Calculated ionisation energy and minimum direct gap of films with (110) faces

Using GPAW with PBEsol, we calculated the ionisation energy and minimum direct gap of 7 films with (110) faces. The results are tabulated here.

| crystal | crystal structure | film | ionisation energy (eV) | minimum direct gap (eV) |
|---|---|---|---|---|
| SrTe(110) | rock salt | 14.0 Å | 4.183 | 1.5 |
| Sn2SeS(110) | – | 8 Å, S at the surface | 4.547 | 0.7 |
| CuI(110) | zinc blende | 4.2 Å | 4.599 | 1.9 |
| MgSiN2(110) | I-42d | 14.7 Å | 5.360 | 3.0 |
| KF(110) | rock salt | 15.0 Å | 5.638 | 4.8 |
| Ta2O5(110) | Cmmm | 11.0 Å | 6.550 | 2.8 |
| HfSiO4(110) | I4_1/amd | 7.0 Å | 7.868 | 4.3 |

A higher ionisation energy mostly goes with a larger minimum direct gap, though not in every case. An exception is Sn2SeS(110), whose ionisation energy of 4.547 eV exceeds that of SrTe(110) (4.183 eV), yet whose minimum direct gap (0.7 eV) is smaller than that of SrTe(110) (1.5 eV). With 7.868 eV, the ionisation energy of HfSiO4(110) is the highest in the set. At the other end, SrTe(110) has 4.183 eV.